Notes on minimum optical phonon frequency, bulk modulus and Young's modulus of crystals that contain gallium

Below are the minimum optical phonon frequency, bulk modulus and Young's modulus for 8 crystals that contain gallium. All values are my own calculations, done with SevenNet-0 in SevenNet 0.13.0.

```
crystal	structure	min. optical phonon at Γ (cm⁻¹)	bulk modulus (GPa)	Young's modulus (GPa)
Na2AlGaO4	Pc	111	75	93.61
GaAs	wurtzite	65	58	69.85
YGaN2	R-3m	65	172	89.92
Al2Ga2Sb3As	Cm	53	48	49.60
AlGaInSb3	Cm	49	41	37.74
Sc2Al2GaP5	Imm2	46	73	47.07
AlGa3In2P6	P3m1	37	68	75.46
ScGaAu2Se4	P-3m1	10	53	30.26
```

Sorting by Young's modulus roughly sorts by bulk modulus too, since higher Young's moduli tend to come with higher bulk moduli. An exception is GaAs: its Young's modulus is higher than that of Sc2Al2GaP5 (69.85 GPa against 47.07 GPa), yet its bulk modulus is lower (58 GPa against 73 GPa). The bulk modulus ranges from 41 GPa for AlGaInSb3 to 172 GPa for YGaN2. I keep in mind that calculations like these say nothing about whether each crystal can be made, and some exist only on paper.